**Results: longitudinal speed of sound, mean nearest-neighbour distance and Young's modulus of crystals of space group Imm2**

This page collects the longitudinal speed of sound, mean nearest-neighbour distance and Young's modulus of 14 crystals of space group Imm2, as calculated with MACE-MPA-0 in MACE.

| crystal | longitudinal speed of sound (km/s) | mean nearest-neighbour distance (Å) | Young's modulus (GPa) |
|---|---|---|---|
| HfTi2TaO8 | 6.6 | 1.9914 | 218 |
| HfTi3NbN5 | 7.4 | 2.1331 | 328 |
| Si5Sn | 6.5 | 2.4143 | 101 |
| Al3In2As3P2 | 5.4 | 2.4525 | 86 |
| CoNi2Cu4 | 5.2 | 2.4854 | 173 |
| Al3In2As5 | 4.8 | 2.5028 | 73 |
| Al3SbAs2 | 5.3 | 2.5032 | 79 |
| FeCoNi | 5.6 | 2.5041 | 190 |
| HfNb2VSi8 | 6.7 | 2.5065 | 212 |
| Ni3Pd | 5.5 | 2.5308 | 203 |
| Sr6GeSnO2 | 4.4 | 2.7114 | 78 |
| Zn2Hg3Te5 | 3.0 | 2.7532 | 42 |
| MnCd4Te5 | 3.1 | 2.8311 | 34 |
| MnCrTe2 | 3.5 | 2.8329 | 58 |

A higher longitudinal speed of sound tends to go with a smaller mean nearest-neighbour distance, although not in every case. Comparing HfNb2VSi8 and Al3In2As3P2 shows an exception. The longitudinal speed of sound is higher for HfNb2VSi8 (6.7 km/s) than for Al3In2As3P2 (5.4 km/s). The mean nearest-neighbour distance, however, is larger for HfNb2VSi8 (2.5065 Å) than for Al3In2As3P2 (2.4525 Å). The same happens with Ni3Pd and Al3In2As5: Ni3Pd has the higher longitudinal speed of sound (5.5 km/s vs 4.8 km/s), while its mean nearest-neighbour distance (2.5308 Å) is larger than that of Al3In2As5 (2.5028 Å). HfTi2TaO8 and Si5Sn have almost the same longitudinal speed of sound (6.6 km/s and 6.5 km/s), but their mean nearest-neighbour distance differs clearly: 1.9914 Å against 2.4143 Å. Of all the entries, MnCrTe2 comes out with the largest mean nearest-neighbour distance (2.8329 Å) and HfTi2TaO8 with the smallest mean nearest-neighbour distance (1.9914 Å). Bear in mind that such calculations cannot tell us whether each of these crystals can be made, and some exist only on paper.